This entry covers 8 crystals that contain tungsten. Their densities of states near the Fermi level were calculated with PBE, using GPAW 26.7.0. Structures were relaxed beforehand with rev-vdW-DF2. Unlike the other columns, the mean atomic mass follows directly from the formula.

```
crystal,structure,DOS within 0.2 eV of the Fermi level (states/eV per atom),mean atomic mass (u)
W4PI,P4mm,0.68,148.9
PtWTe4,P2/m,0.61,148.2
TaWTe4,P-6m2,0.51,145.9
WSbI,P-6m2,0.92,144.2
ReWTe2S2,P-6m2,0.31,114.9
TaWSe4,P-6m2,0.43,113.4
ZrWSb2Cl2,P-6m2,0.48,98.2
TaWS4,P-6m2,0.39,82.2
```

WSbI has the highest density of states near the Fermi level in the table, at 0.92 states/eV per atom. ReWTe2S2 has the lowest, at 0.31 states/eV per atom. The density of states near the Fermi level and the mean atomic mass tend to rise together. Some crystals do not follow this.

WSbI has a higher density of states near the Fermi level than PtWTe4, at 0.92 states/eV per atom against 0.61 states/eV per atom. Yet its mean atomic mass is lower, at 144.2 u against 148.2 u. One more exception comes from ZrWSb2Cl2 and ReWTe2S2. Although the density of states near the Fermi level of ZrWSb2Cl2 is higher at 0.48 states/eV per atom, compared with 0.31 states/eV per atom for ReWTe2S2, the mean atomic mass of ZrWSb2Cl2 is lower at 98.2 u, compared with 114.9 u for ReWTe2S2.